Below are the calculated Fermi velocity, volume per atom and density of states near the Fermi level of 8 crystals that contain tantalum. All values come from vdW-DF-cx calculations in VASP.

```
crystal	structure	mean Fermi velocity (×10⁵ m/s)	volume per atom (Å³)	DOS within 0.2 eV of the Fermi level (states/eV per atom)
TaCrN2	Imm2	2.7	9.446	0.6
TiTaN2	Imm2	2.5	10.175	0.7
TiTaN2	P-6m2	2.5	10.200	0.7
TaMoN2	Imm2	5.0	10.366	0.3
TaMoN2	P-6m2	4.8	10.380	0.5
TaC	rock salt	9.5	11.055	0.3
TaWN2	P3m1	2.6	12.312	0.8
TaMnAlRu	F-43m	2.3	13.834	0.9
```

In general, the Fermi velocity is lower where the density of states near the Fermi level is higher. TaWN2 and TiTaN2 (Imm2) run against this tendency. The density of states near the Fermi level is 0.8 states/eV per atom for TaWN2 and 0.7 states/eV per atom for TiTaN2 (Imm2), but the Fermi velocity of TaWN2, 2.6 ×10⁵ m/s, is higher than that of TiTaN2 (Imm2), 2.5 ×10⁵ m/s.